Computed density and minimum optical phonon frequency for a set of crystals that contain zinc

The density and minimum optical phonon frequency given below for 13 crystals that contain zinc were obtained from PBE+D3(BJ) calculations performed with Quantum ESPRESSO.

```
crystal    structure  density (g/cm³)  min. optical phonon at Γ (cm⁻¹)
ZnCd2Cl6       P-3m1              3.9                               18
ZnCdI2Br2       Pmm2              4.8                               24
ZnPb3O4         P4mm              8.5                               30
ZnTe        wurtzite              5.7                               37
Zn2PCl          P3m1              3.7                               42
ZnCdCl4         P2/m              3.8                               54
CaZnCl4         P2/m              2.8                               57
ZnS         wurtzite              4.2                               66
Mg2ZnCl6        C2/m              2.8                               67
Zn2NCl          P3m1              4.6                               69
ZnSnS2            Cm              4.9                               71
ZnGeN2           R3m              5.9                              119
ZnSiN2           R3m              4.8                              163
```

The mean density is 3.6 g/cm³ for the 6 crystals that contain chlorine and 5.5 g/cm³ for those that do not. The density and the minimum optical phonon frequency do not appear to be correlated in any obvious way for these crystals.